What follows is a table of 10 crystals of space group C2/m. For each, the volume per atom and density of states near the Fermi level come from calculations with PBE, carried out in CP2K 2026.2.

```json
[
  {"crystal": "TiO", "volume per atom (Å³)": 10.871, "DOS within 0.2 eV of the Fermi level (states/eV per atom)": 0.34},
  {"crystal": "AlRh", "volume per atom (Å³)": 14.032, "DOS within 0.2 eV of the Fermi level (states/eV per atom)": 0.52},
  {"crystal": "CaZrPd4P4", "volume per atom (Å³)": 16.424, "DOS within 0.2 eV of the Fermi level (states/eV per atom)": 0.34},
  {"crystal": "Ta2Cr2CN3", "volume per atom (Å³)": 9.533, "DOS within 0.2 eV of the Fermi level (states/eV per atom)": 0.39},
  {"crystal": "Li3Al2Sb2", "volume per atom (Å³)": 21.762, "DOS within 0.2 eV of the Fermi level (states/eV per atom)": 0.27},
  {"crystal": "Ta2W3", "volume per atom (Å³)": 16.725, "DOS within 0.2 eV of the Fermi level (states/eV per atom)": 0.56},
  {"crystal": "V2PtP2Br2", "volume per atom (Å³)": 19.091, "DOS within 0.2 eV of the Fermi level (states/eV per atom)": 0.54},
  {"crystal": "GeSiC2", "volume per atom (Å³)": 11.453, "DOS within 0.2 eV of the Fermi level (states/eV per atom)": 0.15},
  {"crystal": "TaW7", "volume per atom (Å³)": 16.227, "DOS within 0.2 eV of the Fermi level (states/eV per atom)": 0.38},
  {"crystal": "Ag2SnPbS4", "volume per atom (Å³)": 21.538, "DOS within 0.2 eV of the Fermi level (states/eV per atom)": 0.24}
]
```

The density of states near the Fermi level ranges from 0.15 states/eV per atom for GeSiC2 up to 0.56 states/eV per atom for Ta2W3. The volume per atom does not appear to follow the density of states near the Fermi level in any clear way for this set of crystals.